### Point defects in crystals that contain vanadium: maximum shift of a host atom, outward shift of the neighbours, maximum atomic spin moment and defect formation energy

The table below collects the maximum shift of a host atom, outward shift of the neighbours, maximum atomic spin moment and defect formation energy of 15 point defects in crystals that contain vanadium, all of them calculated with PBEsol in VASP.

| crystal | crystal structure | defect | max. shift of a host atom (Å) | mean outward shift of neighbours (Å) | max. spin moment of an atom (μB) | defect formation energy (eV) |
|---|---|---|---|---|---|---|
| V3Ga3N8 | Pm | V vacancy (site 1 of 3), cell of 27 atoms | 1.157 | 0.383 | 0.2 | 8.1 |
| YV2InO8 | I-4 | V vacancy (site 1 of 2), cell of 23 atoms | 0.504 | 0.328 | 0.7 | 15.3 |
| HfTi2VO8 | Cmmm | O vacancy (next to 1 Hf, 1 Ti and 1 V), cell of 23 atoms | 0.343 | 0.259 | 1.5 | 4.8 |
| K2V2MnO7 | P-42_1m | K vacancy, cell of 23 atoms | 0.394 | 0.217 | 4.1 | 3.0 |
| LiMgVO4 | Cmcm | Mg-on-V antisite, cell of 28 atoms | 0.268 | 0.209 | 0.6 | 8.5 |
| Sr2ScVO6 | I4/m | O vacancy (6-fold site), cell of 29 atoms | 0.471 | 0.196 | 0.8 | 4.0 |
| NbV3O8 | Cmmm | V vacancy (site 2 of 2), cell of 23 atoms | 0.186 | 0.166 | 0.7 | 4.6 |
| NbVO4 | P-42_1m | V vacancy, cell of 23 atoms | 0.276 | 0.166 | 1.2 | 3.5 |
| VFe2Sn | Heusler | Sn-on-Fe antisite, cell of 32 atoms | 0.152 | 0.140 | 1.2 | 3.4 |
| Li3VCo2O6 | C2/m | Li vacancy (site 2 of 2), cell of 23 atoms | 0.093 | 0.041 | 1.3 | 2.0 |
| TiVO4 | Cmmm | V-on-Ti antisite, cell of 24 atoms | 0.047 | -0.035 | 1.0 | 1.9 |
| V2NiTe2O10 | P-1 | O vacancy (next to 1 Te and 2 V), cell of 29 atoms | 0.463 | -0.089 | 1.5 | 3.1 |
| TiVIn3Cu3 | P4mm | V vacancy, cell of 31 atoms | 0.361 | -0.110 | 1.3 | -0.6 |
| VCoSb | half-Heusler | Sb vacancy, cell of 23 atoms | 0.167 | -0.110 | 1.6 | 3.3 |
| YVO4 | I4_1/amd | V vacancy, cell of 35 atoms | 1.746 | -0.454 | 0.3 | 12.2 |

Of the crystals listed, the K vacancy in K2V2MnO7 has the largest maximum atomic spin moment, 4.1 μB, and the V vacancy in V3Ga3N8 the smallest, at 0.2 μB. Comparing the defect formation energy with the maximum atomic spin moment, one finds that a higher defect formation energy goes with a smaller maximum atomic spin moment in most of the table. A departure from this tendency is seen for the O vacancy in HfTi2VO8 and the V-on-Ti antisite in TiVO4. Of the two, the O vacancy in HfTi2VO8 has the higher defect formation energy, 4.8 eV compared with 1.9 eV, whereas its maximum atomic spin moment, 1.5 μB, is larger than the 1.0 μB of the V-on-Ti antisite in TiVO4.

Only neutral defects are treated, and each energy is for atoms exchanged with the pure elements.